## Minimum direct gaps for a set of crystals of space group R-3c

Calculated minimum direct gaps are tabulated for 10 crystals of space group R-3c. Calculations were done with HSE06 in the unnamed code. A separate PBE relaxation preceded these calculations. Mean atomic masses are taken from the formulas, not from the calculations.

<table>
<tr><th>crystal</th><th>mean atomic mass (u)</th><th>minimum direct gap (eV)</th></tr>
<tr><td>AlBO3</td><td>17.16</td><td>7.94</td></tr>
<tr><td>Al2O3</td><td>20.39</td><td>7.68</td></tr>
<tr><td>ScBO3</td><td>20.75</td><td>6.22</td></tr>
<tr><td>GaBO3</td><td>25.71</td><td>5.73</td></tr>
<tr><td>Sc2O3</td><td>27.58</td><td>6.11</td></tr>
<tr><td>Ga2O3</td><td>37.49</td><td>4.34</td></tr>
<tr><td>NbCuO3</td><td>40.89</td><td>1.40</td></tr>
<tr><td>Rh2O3</td><td>50.76</td><td>2.64</td></tr>
<tr><td>LaGaO3</td><td>51.33</td><td>5.17</td></tr>
<tr><td>In2O3</td><td>55.53</td><td>2.47</td></tr>
</table>

At 7.94 eV, the minimum direct gap of AlBO3 is the largest in the table. The smallest is that of NbCuO3, at 1.40 eV. A tendency is seen: as the minimum direct gap rises, the mean atomic mass mostly falls. The trend is not followed by LaGaO3 and NbCuO3. The minimum direct gap of LaGaO3 is larger (5.17 eV, against 1.40 eV for NbCuO3), while the mean atomic mass of LaGaO3, at 51.33 u, is higher than the 40.89 u of NbCuO3. Going down a group in the series Al2O3 7.68 eV, Ga2O3 4.34 eV, In2O3 2.47 eV, the minimum direct gap goes down at every step.